Crystals of space group Cm that contain nitrogen, with calculated bulk modulus and mean nearest-neighbour distance

This entry recorded the bulk modulus and mean nearest-neighbour distance of 17 crystals of space group Cm that contain nitrogen. All values were calculated at the SevenNet-0 level with SevenNet.

```
crystal	bulk modulus (GPa)	mean nearest-neighbour distance (Å)
TaW2CN2	331	2.18
HfTa3Nb2N6	307	2.18
HfTa2Nb3N6	306	2.18
Hf3Nb3CrN7	285	2.13
Hf2Ti3MoN6	259	2.12
Sc2AlGaN4	214	2.12
YSc4Al2N7	193	2.12
YSc4AlInN7	192	2.19
Y3Sc2InN6	161	2.33
ZnIn4SiN6	132	1.97
ZnIn4SnN6	120	2.11
AsP2N5	101	1.70
ZrSiN2O	99	1.78
Al7As2P3N2	96	2.18
Al3GaIn2P3N3	82	2.08
AlGa4P4N	72	2.23
Al4In4P7N	71	2.33
```

The mean nearest-neighbour distance and the bulk modulus showed no evident connection among these crystals. For Hf2Ti3MoN6 the mean nearest-neighbour distance came to 2.12 Å and for ZnIn4SnN6 to 2.11 Å, almost the same, yet the bulk modulus was 259 GPa for Hf2Ti3MoN6 and 120 GPa for ZnIn4SnN6.